Table of maximum gap near the Fermi level, change in volume per atom, distance to the site's neighbours and substitution energy for phosphorus-doped crystals that contain nitrogen

Below are maximum gap near the Fermi level, change in volume per atom, distance to the site's neighbours and substitution energy for 9 phosphorus-doped crystals that contain nitrogen. Every value is a calculated result. The calculations used r2SCAN and were run in the unnamed code.

```json
[
  {"crystal": "AgBC4N4", "crystal structure": "P-43m", "defect": "P-doped, cell of 40 atoms", "max. gap near the Fermi level (eV)": 3.8, "change in volume (%)": 0.687, "mean distance to neighbours (Å)": 1.5381, "substitution energy (eV)": 1.515},
  {"crystal": "AlN", "crystal structure": "zinc blende", "defect": "P-doped, cell of 54 atoms", "max. gap near the Fermi level (eV)": 2.8, "change in volume (%)": 2.882, "mean distance to neighbours (Å)": 2.1685, "substitution energy (eV)": 4.644},
  {"crystal": "AlGa7N8", "crystal structure": "Cm", "defect": "P-doped, cell of 48 atoms", "max. gap near the Fermi level (eV)": 2.4, "change in volume (%)": 2.679, "mean distance to neighbours (Å)": 2.2098, "substitution energy (eV)": 2.416},
  {"crystal": "Al3GaIn2N6", "crystal structure": "P3m1", "defect": "P-doped, cell of 36 atoms", "max. gap near the Fermi level (eV)": 1.5, "change in volume (%)": 3.824, "mean distance to neighbours (Å)": 2.2717, "substitution energy (eV)": 2.701},
  {"crystal": "ZnGaNO", "crystal structure": "Pca2_1", "defect": "P-doped, cell of 32 atoms", "max. gap near the Fermi level (eV)": 1.5, "change in volume (%)": 3.908, "mean distance to neighbours (Å)": 2.2309, "substitution energy (eV)": 1.679},
  {"crystal": "CdSiN2", "crystal structure": "Pna2_1", "defect": "P-doped, cell of 32 atoms", "max. gap near the Fermi level (eV)": 1.4, "change in volume (%)": 4.274, "mean distance to neighbours (Å)": 2.1608, "substitution energy (eV)": 2.243},
  {"crystal": "Mg3BN3", "crystal structure": "P6_3/mmc", "defect": "P-doped, cell of 56 atoms", "max. gap near the Fermi level (eV)": 1.1, "change in volume (%)": 3.647, "mean distance to neighbours (Å)": 2.3190, "substitution energy (eV)": 2.543},
  {"crystal": "AlGa3In2N6", "crystal structure": "P3m1", "defect": "P-doped, cell of 48 atoms", "max. gap near the Fermi level (eV)": 0.8, "change in volume (%)": 2.713, "mean distance to neighbours (Å)": 2.2128, "substitution energy (eV)": 1.843},
  {"crystal": "GaInN2", "crystal structure": "Cm", "defect": "P-doped, cell of 36 atoms", "max. gap near the Fermi level (eV)": 0.5, "change in volume (%)": 3.345, "mean distance to neighbours (Å)": 2.3210, "substitution energy (eV)": 1.466}
]
```

The largest maximum gap near the Fermi level in the table is that of P-doped AgBC4N4, 3.8 eV. The smallest is that of P-doped GaInN2, 0.5 eV. As a rule, the maximum gap near the Fermi level is smaller in crystals whose distance to the site's neighbours is larger. Compare P-doped AlGa7N8 with P-doped CdSiN2. The distance to the site's neighbours is 2.2098 Å for P-doped AlGa7N8 and 2.1608 Å for P-doped CdSiN2, so it is larger for P-doped AlGa7N8. The maximum gap near the Fermi level is 2.4 eV for P-doped AlGa7N8 and 1.4 eV for P-doped CdSiN2, which is larger for P-doped AlGa7N8. The 3 crystals that contain indium have a mean maximum gap near the Fermi level of 0.9 eV. The other crystals have a mean maximum gap near the Fermi level of 2.2 eV.